The entries of the following table give the outward shift of the neighbours and maximum shift of a host atom of 9 aluminium vacancies, as computed with PBEsol in GPAW.

| crystal | crystal structure | defect | mean outward shift of neighbours (Å) | max. shift of a host atom (Å) |
|---|---|---|---|---|
| TaNbAl6 | C2/m | Al vacancy (next to 8 Al, 2 Nb and 2 Ta), cell of 23 atoms | −0.03 | 0.1 |
| Al10WMo | P312 | Al vacancy (site 1 of 5), cell of 35 atoms | −0.04 | 0.1 |
| Al6As5P | P3m1 | Al vacancy (site 6 of 6), cell of 47 atoms | −0.12 | 0.1 |
| Ti2NbAl12Mo | Pmmm | Al vacancy (site 3 of 6), cell of 31 atoms | −0.05 | 0.2 |
| Al4CoIr | P4/mmm | Al vacancy, cell of 23 atoms | −0.06 | 0.2 |
| AlFe3 | Fm-3m | Al vacancy, cell of 31 atoms | −0.20 | 0.2 |
| AlGa2As3 | P3m1 | Al vacancy, +3% biaxial strain in the (0001) plane, cell of 23 atoms | −0.13 | 0.3 |
| Al5GaAs6 | Pmm2 | Al vacancy (site 3 of 3), cell of 23 atoms | −0.25 | 0.4 |
| Al2GaBAs4 | Cm | Al vacancy (site 1 of 2), cell of 31 atoms | −0.22 | 0.7 |

The two ends of the range in outward shift of the neighbours are marked by the Al vacancy in TaNbAl6, with −0.03 Å, and by the Al vacancy in Al5GaAs6, with −0.25 Å. The outward shift of the neighbours and the maximum shift of a host atom broadly move in opposite directions. Where the outward shift of the neighbours is larger, the maximum shift of a host atom is usually smaller. The trend does not hold for every pair. For the Al vacancy in Ti2NbAl12Mo the outward shift of the neighbours is −0.05 Å, larger than the −0.12 Å of the Al vacancy in Al6As5P, but the maximum shift of a host atom of the Al vacancy in Ti2NbAl12Mo is 0.2 Å, which is larger than the 0.1 Å found for the Al vacancy in Al6As5P.